Calculated outward shift of the neighbours, maximum shift of a host atom and defect formation energy are tabulated for 16 point defects in crystals that contain tantalum. Calculations were done with SevenNet-0 in SevenNet 0.13.0.

| crystal | crystal structure | defect | mean outward shift of neighbours (Å) | max. shift of a host atom (Å) | defect formation energy (eV) |
|---|---|---|---|---|---|
| K2TaNbO6 | Fm-3m | Ta vacancy, cell of 39 atoms | 0.11 | 0.14 | 16.96 |
| MgHfTa2O8 | C2 | Ta vacancy (site 1 of 2), cell of 23 atoms | 0.47 | 0.54 | 15.70 |
| MgTa2O6 | P4_2/mnm | O vacancy (site 2 of 2), cell of 35 atoms | 0.21 | 0.22 | 5.80 |
| Ta2O5 | Cmmm | O vacancy (site 1 of 3), cell of 27 atoms | 0.07 | 0.20 | 5.11 |
| Li2TaNbO6 | R3 | Li vacancy (site 1 of 2), cell of 39 atoms | 0.10 | 0.13 | 4.32 |
| TaNbN2 | P-6m2 | N vacancy, cell of 35 atoms | 0.02 | 0.03 | 3.36 |
| TaNbCo6 | P4/mmm | Nb vacancy, cell of 31 atoms | -0.08 | 0.08 | 2.57 |
| Ta2AsP | Imm2 | As vacancy, cell of 35 atoms | -0.06 | 0.07 | 2.30 |
| TaNbB2O8 | I-4m2 | Nb-on-Ta antisite, cell of 48 atoms | 0.01 | 0.02 | 1.16 |
| TaV4Mo | F-43m | V-on-Ta antisite, cell of 24 atoms | -0.03 | 0.04 | 0.97 |
| ZrTaC2 | P4/mmm | C vacancy (next to 2 Ta and 4 Zr), −1.6% biaxial strain in the (001) plane, cell of 31 atoms | 0.06 | 0.14 | 0.88 |
| Ta6O | C2/m | O vacancy, cell of 27 atoms | -0.09 | 0.25 | 0.53 |
| Ta5NbN6 | Pm | Nb-on-Ta antisite (site 3 of 5), cell of 24 atoms | 0.03 | 0.03 | 0.15 |
| Ta3Nb | Fm-3m | Nb-on-Ta antisite (next to 4 Nb and 4 Ta), cell of 32 atoms | 0.00 | 0.01 | -0.03 |
| TaNbCN | R3m | Ta-on-Nb antisite, cell of 28 atoms | -0.04 | 0.06 | -0.19 |
| Ti2TaNbRu4 | P4/mmm | Ti-on-Nb antisite, cell of 32 atoms | -0.04 | 0.04 | -1.30 |

The outward shift of the neighbours ranges from -0.09 Å for the O vacancy in Ta6O to 0.47 Å for the Ta vacancy in MgHfTa2O8. A larger outward shift of the neighbours mostly goes with a higher defect formation energy here. The trend is not followed by the Nb-on-Ta antisite in Ta5NbN6 and the Nb vacancy in TaNbCo6. The outward shift of the neighbours of the Nb-on-Ta antisite in Ta5NbN6 is larger (0.03 Å, against -0.08 Å for the Nb vacancy in TaNbCo6), while the defect formation energy of the Nb-on-Ta antisite in Ta5NbN6, at 0.15 eV, is lower than the 2.57 eV of the Nb vacancy in TaNbCo6. A mean outward shift of the neighbours of 0.13 Å is found for the 7 crystals that contain oxygen, against -0.02 Å for the rest. All defects are taken as neutral, with energies referred to exchange of atoms with the pure elements.